## Computed electron affinity and mean nearest-neighbour distance for a set of films that contain phosphorus

Calculated electron affinity and mean nearest-neighbour distance are given below for 10 films that contain phosphorus. All values were obtained with r2SCAN using VASP 6.6.1.

```
crystal           crystal structure    film  electron affinity (eV)  mean nearest-neighbour distance (Å)
Ba2PCl(11-20)                  R-3m   6.9 Å                   2.048                                3.105
AlGaIn3P5(11-20)                R3m   4.0 Å                   3.572                                2.370
Al2BAsP2(100)                  Imm2   3.7 Å                   3.799                                2.055
AlGeP(11-20)                   P3m1   3.9 Å                   4.156                                2.310
ZnIn4P4S(11-20)                 R3m   6.2 Å                   4.486                                2.454
Al2GaAsP2(11-20)               P3m1   7.8 Å                   4.168                                2.347
BiPO4(001)                     Cmcm  10.8 Å                   3.138                                1.666
CaCuP(11-20)               P6_3/mmc   8.0 Å                   2.688                                2.446
K4HgP2(11-20)                  R-3m  14.0 Å                   1.978                                2.864
LuPO4(110)                 I4_1/amd   7.2 Å                   2.611                                1.657
```

In this table there is no clear relation between the mean nearest-neighbour distance and the electron affinity. Splitting the table, the 4 crystals that contain aluminium give a mean electron affinity of 3.924 eV, while the others give 2.825 eV.